## Calculated minimum direct gaps for crystals of space group Pmm2 that contain selenium

Calculated minimum direct gaps are given for 13 crystals of space group Pmm2 that contain selenium. The calculations were done with r2SCAN in VASP. Relaxation of the structures was done beforehand, with PBEsol. No calculation gives the mean atomic mass. It is read from the formula.

| crystal | mean atomic mass (u) | minimum direct gap (eV) |
|---|---|---|
| MgCdSeS | 62 | 2.2 |
| ZnCdSeS | 72 | 1.5 |
| Be3CdTe3Se | 75 | 2.5 |
| Y2HSe2I | 77 | 0.7 |
| Mg3CdTe3Se | 81 | 2.3 |
| LiZr2BiSe6 | 87 | 1.2 |
| La2HSe2I | 94 | 0.8 |
| Zn3CdTe3Se | 96 | 1.5 |
| ZrHf3Se8 | 105 | 0.6 |
| CdHgSeS | 106 | 0.4 |
| Cd2Hg2Te2SeS | 124 | 0.2 |
| Pb2SeS | 131 | 0.4 |
| Pb4TeSe2S | 143 | 0.4 |

In most cases, a higher mean atomic mass goes with a smaller minimum direct gap. Exceptions may occur. One exception is Zn3CdTe3Se compared with Y2HSe2I: Zn3CdTe3Se has the higher mean atomic mass of the two (96 u against 77 u), yet its minimum direct gap is larger (1.5 eV against 0.7 eV). At the top of the range in minimum direct gap stands Be3CdTe3Se, with 2.5 eV. At the bottom stands Cd2Hg2Te2SeS, with 0.2 eV.